Here we consider 7 crystals of space group P3m1 and report their minimum direct gaps, which were calculated at the rSCAN level with GPAW. All calculations start from crystal structures that were first relaxed with r2SCAN. The mean atomic mass is not a result of the calculations but follows directly from the chemical formula.

\begin{tabular}{lrr}
\hline
crystal & mean atomic mass (u) & minimum direct gap (eV) \\
\hline
GaIn2AsP2 & 72.7 & 0.4 \\
GaIn5P6 & 69.1 & 0.8 \\
Cd6TeSeS4 & 84.1 & 0.3 \\
Cd3TeS2 & 88.2 & 0.3 \\
Cd2TeSe & 107.8 & 0.6 \\
Zn3TeS2 & 64.6 & 0.7 \\
Pb2SeS & 131.4 & 1.1 \\
\hline
\end{tabular}

There is no evident connection here between the mean atomic mass and the minimum direct gap. The 3 crystals that contain cadmium have a mean minimum direct gap of 0.4 eV, compared with 0.8 eV for the rest.